### Table of gap between filled and empty levels and defect formation energy for point defects in crystals that contain tellurium

This table gives gap between filled and empty levels and defect formation energy for 21 point defects in crystals that contain tellurium. Calculations done in VASP at the r2SCAN level.

```json
[
  {"crystal": "CdHgTeSe", "crystal structure": "Pmm2", "defect": "Se vacancy, cell of 31 atoms", "gap between filled and empty levels (eV)": 0.868, "defect formation energy (eV)": 2.160},
  {"crystal": "BiSb3Te2Se4", "crystal structure": "–", "defect": "Bi-on-Se antisite (site 2 of 4), sheet, cell of 20 atoms", "gap between filled and empty levels (eV)": 0.000, "defect formation energy (eV)": 0.969},
  {"crystal": "HgPb3Te3Se", "crystal structure": "Amm2", "defect": "Pb-on-Se antisite, cell of 32 atoms", "gap between filled and empty levels (eV)": 0.000, "defect formation energy (eV)": 2.059},
  {"crystal": "Ge4Te3Se", "crystal structure": "Pm", "defect": "Se-on-Te antisite (site 1 of 2), cell of 32 atoms", "gap between filled and empty levels (eV)": 0.547, "defect formation energy (eV)": -0.248},
  {"crystal": "Pb4Te2SeS", "crystal structure": "Pmm2", "defect": "S-on-Te antisite (site 1 of 2), cell of 32 atoms", "gap between filled and empty levels (eV)": 0.676, "defect formation energy (eV)": -0.258},
  {"crystal": "Rb4TeS", "crystal structure": "R-3m", "defect": "Rb vacancy (4-fold site), cell of 23 atoms", "gap between filled and empty levels (eV)": 0.000, "defect formation energy (eV)": 2.964},
  {"crystal": "BiSbTe3", "crystal structure": "–", "defect": "Te-on-Bi antisite, sheet, cell of 20 atoms", "gap between filled and empty levels (eV)": 0.000, "defect formation energy (eV)": 1.333},
  {"crystal": "Zn2CdTe2S", "crystal structure": "Cm", "defect": "Te vacancy (next to 2 Cd and 2 Zn), cell of 35 atoms", "gap between filled and empty levels (eV)": 1.532, "defect formation energy (eV)": 2.330},
  {"crystal": "AlGaAg2Te4", "crystal structure": "I-4", "defect": "Al vacancy, cell of 31 atoms", "gap between filled and empty levels (eV)": 0.000, "defect formation energy (eV)": 3.078},
  {"crystal": "Zn5CdTe6", "crystal structure": "Cm", "defect": "Te vacancy (site 1 of 6), cell of 23 atoms", "gap between filled and empty levels (eV)": 1.544, "defect formation energy (eV)": 3.358},
  {"crystal": "ZrHfTeS3", "crystal structure": "–", "defect": "Zr vacancy, sheet, cell of 35 atoms", "gap between filled and empty levels (eV)": 0.643, "defect formation energy (eV)": 6.457},
  {"crystal": "Ga2TeS2", "crystal structure": "I4_1md", "defect": "Te vacancy, cell of 39 atoms", "gap between filled and empty levels (eV)": 1.310, "defect formation energy (eV)": 2.437},
  {"crystal": "ZnCd3Te2S2", "crystal structure": "Cmm2", "defect": "Cd-on-Te antisite, cell of 32 atoms", "gap between filled and empty levels (eV)": 1.216, "defect formation energy (eV)": 2.169},
  {"crystal": "Mg2Cd3Te5", "crystal structure": "R3m", "defect": "Te vacancy (site 2 of 5), cell of 29 atoms", "gap between filled and empty levels (eV)": 1.440, "defect formation energy (eV)": 3.597},
  {"crystal": "MgZn6Te2Se5", "crystal structure": "R3m", "defect": "Te vacancy (next to 4 Zn), cell of 41 atoms", "gap between filled and empty levels (eV)": 0.715, "defect formation energy (eV)": 3.064},
  {"crystal": "BiSbTe2Se", "crystal structure": "–", "defect": "Te vacancy (site 4 of 4), sheet, cell of 19 atoms", "gap between filled and empty levels (eV)": 0.443, "defect formation energy (eV)": 1.314},
  {"crystal": "Bi2Sb4Te9", "crystal structure": "–", "defect": "Sb vacancy (site 1 of 4), sheet, cell of 29 atoms", "gap between filled and empty levels (eV)": 0.000, "defect formation energy (eV)": 2.052},
  {"crystal": "Cd6TeSe2S3", "crystal structure": "Cm", "defect": "Se vacancy (site 1 of 2), cell of 35 atoms", "gap between filled and empty levels (eV)": 1.389, "defect formation energy (eV)": 2.611},
  {"crystal": "Mg8TeSe3S4", "crystal structure": "P3m1", "defect": "S interstitial, cell of 49 atoms", "gap between filled and empty levels (eV)": 2.103, "defect formation energy (eV)": 0.944},
  {"crystal": "NaSbTe2", "crystal structure": "R-3m", "defect": "Te-on-Na antisite, cell of 28 atoms", "gap between filled and empty levels (eV)": 0.000, "defect formation energy (eV)": 2.498},
  {"crystal": "Cd2TeSe", "crystal structure": "P-4m2", "defect": "Te interstitial, cell of 33 atoms", "gap between filled and empty levels (eV)": 0.813, "defect formation energy (eV)": 1.620}
]
```

Gap between filled and empty levels shows no clear dependence on defect formation energy in these rows. Average gap between filled and empty levels: 0.089 eV over the 5 crystals that contain antimony, 0.925 eV over all others. Defect energies are for atoms exchanged with the pure elements. The defects carry no charge.